Using SIESTA at the LDA level, we have calculated the density and mean nearest-neighbour distance of 13 crystals that contain copper, and the table below sets them side by side. Only the mean atomic mass stands apart from the calculated values, because it is determined by the formula.

| crystal | mean atomic mass (u) | density (g/cm³) | mean nearest-neighbour distance (Å) |
|---|---|---|---|
| Ti2CuW3 (C2) | 118.47 | 13.218 | 2.595 |
| Cu2Pt (Immm) | 107.39 | 14.481 | 2.557 |
| Cu4GeSnTe6 (Cm) | 100.93 | 6.274 | 2.549 |
| Al5CuAu4 (P-6m2) | 98.63 | 10.500 | 2.640 |
| Cu3Au (Cu3Au type) | 96.90 | 12.975 | 2.598 |
| Sr2CuI2O2 (I4/mmm) | 74.94 | 5.786 | 2.520 |
| AlCuBr4 (C2/m) | 68.36 | 4.885 | 2.505 |
| Al3Cu4Ru3 (Pm) | 63.83 | 8.536 | 2.470 |
| Sr2CaCu2Bi2O8 (I4/mmm) | 59.22 | 7.266 | 2.143 |
| Al2CuRh (P4/mmm) | 55.10 | 7.178 | 2.545 |
| Ti2NiCu (P2_1/m) | 54.49 | 6.957 | 2.473 |
| VCu4O4 (I-4) | 41.01 | 6.418 | 1.859 |
| MgCuP (Pnma) | 39.61 | 4.674 | 2.430 |

Of the crystals in the table, Al5CuAu4 has the largest mean nearest-neighbour distance, 2.640 Å, and VCu4O4 the smallest, 1.859 Å. On the whole, crystals with a larger mean nearest-neighbour distance also tend to have a higher mean atomic mass, although the trend is not without exceptions.

The tendency does not hold for Al5CuAu4 and Ti2CuW3. With a larger mean nearest-neighbour distance (2.640 Å against 2.595 Å), Al5CuAu4 still has a lower mean atomic mass (98.63 u against 118.47 u). Although the mean nearest-neighbour distance of Cu2Pt, 2.557 Å, is close to that of Al2CuRh, 2.545 Å, the mean atomic mass of the two is clearly different: 107.39 u against 55.10 u.

Calculations of this kind do not tell us whether all of these crystals can actually be made, and some of them exist only on paper.